The 9 crystals that contain titanium in the table below are compared by their Debye temperature, density, minimum optical phonon frequency and Poisson's ratio, which were computed with MACE 0.3.16 at the MACE-MPA-0 level.

```
crystal	structure	elastic Debye temperature (K)	density (g/cm³)	min. optical phonon at Γ (cm⁻¹)	Poisson's ratio
TiAlCN	R3m	793.7	4.4	137	0.28
Zr2TiNbN4	Pmmm	603.4	6.9	53	0.31
TiMoCN	R3m	588.3	7.1	56	0.32
TiTa5N3	Cm	392.8	13.8	98	0.34
Lu2TiNbO7	Cm	323.0	6.0	83	0.34
LuScTi2O6	P-3m1	467.2	5.7	70	0.35
HfTiWC	P-6m2	302.4	11.7	35	0.36
TiNb2Mo5	Cm	392.6	9.1	153	0.36
TiCu	Pmma	297.6	6.4	86	0.39
```

In most cases, the crystals with a higher Debye temperature are the ones whose Poisson's ratio is lower, so the two properties tend to change in opposite directions. Not all crystals fit this pattern, as the case of LuScTi2O6 and Lu2TiNbO7 shows: the Debye temperature of LuScTi2O6 is higher (467.2 K against 323.0 K), while its Poisson's ratio is higher (0.35 against 0.34). Of all the crystals in the table, TiCu has the highest Poisson's ratio at 0.39, while TiAlCN has the lowest Poisson's ratio at 0.28. A mean Poisson's ratio of 0.31 is found for the 4 crystals that contain nitrogen, against 0.36 for all the others.

Calculations like these do not establish whether all of the crystals can be made in practice, and some of them exist only on paper.